Here you find 6 crystals of space group Pm-3m. For each of them, the Poisson's ratio, volume per atom, Young's modulus and longitudinal speed of sound were calculated with PBE in GPAW, and the table shows the results.

| crystal | Poisson's ratio | volume per atom (Å³) | Young's modulus (GPa) | longitudinal speed of sound (km/s) |
|---|---|---|---|---|
| Sc3AlC | 0.17 | 18.3 | 198.97 | 8.24 |
| Sc3AlSi | 0.23 | 24.6 | 99.74 | 6.72 |
| Sc3InN | 0.19 | 17.8 | 198.44 | 6.66 |
| Mg8Si3Sn | 0.20 | 22.6 | 91.07 | 6.45 |
| Sc3AlGe | 0.24 | 25.2 | 94.55 | 6.01 |
| Sc3PbC | 0.19 | 18.9 | 183.65 | 5.68 |

Of all crystals in the table, Sc3AlGe has the highest Poisson's ratio (0.24), and Sc3AlC has the lowest Poisson's ratio (0.17). As a tendency, a crystal with a higher Poisson's ratio also has a larger volume per atom. Not every pair fits. Take Sc3InN (Poisson's ratio 0.19, volume per atom 17.8 Å³) and Sc3AlC (Poisson's ratio 0.17, volume per atom 18.3 Å³): Sc3InN has the higher Poisson's ratio, yet its volume per atom is smaller.